Consider the 16 crystals of space group P-6m2 in the table below, whose mean nearest-neighbour distance and elastic constant C13 have been obtained from rev-vdW-DF2 calculations run in CP2K.

<table>
<tr><th>crystal</th><th>mean nearest-neighbour distance (Å)</th><th>C13 (GPa)</th></tr>
<tr><td>ReSeS</td><td>2.47</td><td>26.05</td></tr>
<tr><td>Ca3Te2Se</td><td>3.10</td><td>22.12</td></tr>
<tr><td>ScNbBr2N2</td><td>2.22</td><td>21.45</td></tr>
<tr><td>ScNbN2Cl2</td><td>2.16</td><td>20.24</td></tr>
<tr><td>TaMoSe4</td><td>2.58</td><td>15.42</td></tr>
<tr><td>TaCdSe2</td><td>2.70</td><td>13.27</td></tr>
<tr><td>TaNbS4</td><td>2.48</td><td>13.06</td></tr>
<tr><td>MoSnS4</td><td>2.53</td><td>12.74</td></tr>
<tr><td>HfMoS4</td><td>2.48</td><td>12.08</td></tr>
<tr><td>BaLiSb</td><td>3.08</td><td>11.72</td></tr>
<tr><td>WMoTe4</td><td>2.76</td><td>11.50</td></tr>
<tr><td>TaMoS4</td><td>2.44</td><td>11.40</td></tr>
<tr><td>WSeS</td><td>2.48</td><td>11.27</td></tr>
<tr><td>TaWSe2S2</td><td>2.51</td><td>11.00</td></tr>
<tr><td>Al2SeS</td><td>2.40</td><td>10.28</td></tr>
<tr><td>AlInTe2</td><td>2.74</td><td>8.91</td></tr>
</table>

The mean nearest-neighbour distance does not follow the elastic constant C13 in any obvious way here. Among the crystals, 3 contain niobium. Their mean elastic constant C13 is 18.25 GPa, against 13.67 GPa for the others.